### Tabulated band gap, density and mean nearest-neighbour distance for crystals that contain carbon

The following table gives the calculated band gap, density and mean nearest-neighbour distance of 10 crystals that contain carbon. The calculations were carried out with revTPSS in VASP 6.6.1.

```
crystal,structure,band gap (eV),density (g/cm³),mean nearest-neighbour distance (Å)
HfC,zinc blende,0.216,10.04,2.171
HfTiCN,R3m,0.000,9.61,2.199
GaMo2C,P6_3/mmc,0.000,8.70,2.268
Mn2FeSnC,P4/mmm,0.000,8.69,2.079
ZrNbC2,P4/mmm,0.000,7.22,2.279
SnC,wurtzite,0.740,6.71,2.188
TiC,rock salt,0.000,4.93,2.161
Si3SnC4,P3m1,0.805,4.45,1.905
Mg3TeC,Pm-3m,0.767,3.91,2.428
SiC,wurtzite,2.099,3.22,1.883
```

Crystals with a larger band gap tend to have a lower density. Comparison of HfC with Mn2FeSnC shows a departure from this pattern. The band gap of HfC is larger (0.216 eV compared with 0.000 eV), whereas its density is higher (10.04 g/cm³ compared with 8.69 g/cm³).